Calculations with PBEsol in VASP 6.6.1 give the elastic constant C11, maximum zone-centre phonon frequency without LO shift, heat capacity at 300 K and formation energy for each of the 12 crystals that contain aluminium in the table.

```json
[
  {"crystal": "TiAlCuIr (F-43m)", "C11 (GPa)": 225.2, "max. phonon at Γ, no LO shift (cm⁻¹)": 306.1, "isobaric heat capacity at 300 K (J/(K·mol of atoms))": 23.9, "formation energy (eV/atom)": -0.66},
  {"crystal": "Al6P5N (P31m)", "C11 (GPa)": 171.5, "max. phonon at Γ, no LO shift (cm⁻¹)": 602.9, "isobaric heat capacity at 300 K (J/(K·mol of atoms))": 20.0, "formation energy (eV/atom)": -0.66},
  {"crystal": "YAl2 (cubic Laves)", "C11 (GPa)": 182.3, "max. phonon at Γ, no LO shift (cm⁻¹)": 397.8, "isobaric heat capacity at 300 K (J/(K·mol of atoms))": 23.6, "formation energy (eV/atom)": -0.55},
  {"crystal": "TiAlAgIr (F-43m)", "C11 (GPa)": 206.8, "max. phonon at Γ, no LO shift (cm⁻¹)": 276.9, "isobaric heat capacity at 300 K (J/(K·mol of atoms))": 24.3, "formation energy (eV/atom)": -0.51},
  {"crystal": "AlGa2P3 (I-4m2)", "C11 (GPa)": 162.5, "max. phonon at Γ, no LO shift (cm⁻¹)": 444.1, "isobaric heat capacity at 300 K (J/(K·mol of atoms))": 21.5, "formation energy (eV/atom)": -0.46},
  {"crystal": "AlCuIr2 (P4/mmm)", "C11 (GPa)": 438.9, "max. phonon at Γ, no LO shift (cm⁻¹)": 324.8, "isobaric heat capacity at 300 K (J/(K·mol of atoms))": 23.8, "formation energy (eV/atom)": -0.36},
  {"crystal": "Al2NiCu (P-6m2)", "C11 (GPa)": 199.7, "max. phonon at Γ, no LO shift (cm⁻¹)": 350.7, "isobaric heat capacity at 300 K (J/(K·mol of atoms))": 23.3, "formation energy (eV/atom)": -0.31},
  {"crystal": "AlGa2InAs4 (I-42m)", "C11 (GPa)": 98.9, "max. phonon at Γ, no LO shift (cm⁻¹)": 362.3, "isobaric heat capacity at 300 K (J/(K·mol of atoms))": 23.2, "formation energy (eV/atom)": -0.30},
  {"crystal": "Al2GaSb2P (P3m1)", "C11 (GPa)": 109.6, "max. phonon at Γ, no LO shift (cm⁻¹)": 409.7, "isobaric heat capacity at 300 K (J/(K·mol of atoms))": 22.7, "formation energy (eV/atom)": -0.20},
  {"crystal": "V2Al (I4/mmm)", "C11 (GPa)": 253.4, "max. phonon at Γ, no LO shift (cm⁻¹)": 353.6, "isobaric heat capacity at 300 K (J/(K·mol of atoms))": 22.9, "formation energy (eV/atom)": -0.18},
  {"crystal": "AlGaIn2Sb4 (P-42m)", "C11 (GPa)": 68.5, "max. phonon at Γ, no LO shift (cm⁻¹)": 297.5, "isobaric heat capacity at 300 K (J/(K·mol of atoms))": 23.8, "formation energy (eV/atom)": -0.08},
  {"crystal": "Al3Cu (I4/mmm)", "C11 (GPa)": 169.3, "max. phonon at Γ, no LO shift (cm⁻¹)": 342.4, "isobaric heat capacity at 300 K (J/(K·mol of atoms))": 24.2, "formation energy (eV/atom)": -0.04}
]
```

The maximum zone-centre phonon frequency without LO shift ranges from 276.9 cm⁻¹ for TiAlAgIr to 602.9 cm⁻¹ for Al6P5N. On the whole, the heat capacity at 300 K and the maximum zone-centre phonon frequency without LO shift move in opposite directions: where the heat capacity at 300 K is higher, the maximum zone-centre phonon frequency without LO shift is mostly lower. Not every pair follows the tendency. Al3Cu has the higher heat capacity at 300 K (24.2 J/(K·mol of atoms), compared with 23.8 J/(K·mol of atoms) for AlGaIn2Sb4), yet its maximum zone-centre phonon frequency without LO shift is higher (342.4 cm⁻¹, compared with 297.5 cm⁻¹). Likewise, the tendency does not hold for YAl2 and V2Al. YAl2 has the higher heat capacity at 300 K of the two (23.6 J/(K·mol of atoms), while V2Al has 22.9 J/(K·mol of atoms)), and yet its maximum zone-centre phonon frequency without LO shift (397.8 cm⁻¹) is higher than that of V2Al (353.6 cm⁻¹).